The mean nearest-neighbour distance, density and density of states near the Fermi level of crystals of space group P-3m1 that contain sulfur

Here the calculated mean nearest-neighbour distance, density and density of states near the Fermi level are shown for 9 crystals of space group P-3m1 that contain sulfur. The values come from PBE+D3(BJ) calculations carried out in VASP. No calculation is involved in the mean atomic mass, which is obtained from the formula.

```
crystal     mean atomic mass (u)  mean nearest-neighbour distance (Å)  density (g/cm³)  DOS within 0.2 eV of the Fermi level (states/eV per atom)
ReTeS                        115                               2.5029              9.6                                                      0.677
LiW3S6                        75                               2.4294              7.7                                                      0.483
TiNbS4                        45                               2.4369              4.1                                                      0.406
Ga2SeS2                       57                               2.3181              4.2                                                      0.387
LiTa2S4                       71                               2.4654              7.1                                                      0.380
In2SeS2                       75                               2.4981              4.6                                                      0.356
TaPt2Se2S4                    95                               2.4498              8.3                                                      0.325
TaSn2S6                       68                               2.5383              5.3                                                      0.230
Ge3Se2S4                      56                               2.4571              4.6                                                      0.141
```

In this table, a higher density mostly goes along with a higher mean atomic mass. In2SeS2 and LiTa2S4 are one counterexample. The density of LiTa2S4 (7.1 g/cm³) is higher than that of In2SeS2 (4.6 g/cm³), but the mean atomic mass of LiTa2S4 (71 u) is lower than that of In2SeS2 (75 u). The atoms of In2SeS2 are heavier than those of LiTa2S4, yet In2SeS2 is less dense. The reason is the volume per atom, which is 27.05 Å³ for In2SeS2 and 16.50 Å³ for LiTa2S4. Since density is the mean atomic mass divided by this volume, the extra room outweighs the heavier atoms. At 9.6 g/cm³, the density of ReTeS is the highest in this set, while TiNbS4 has the lowest density, 4.1 g/cm³.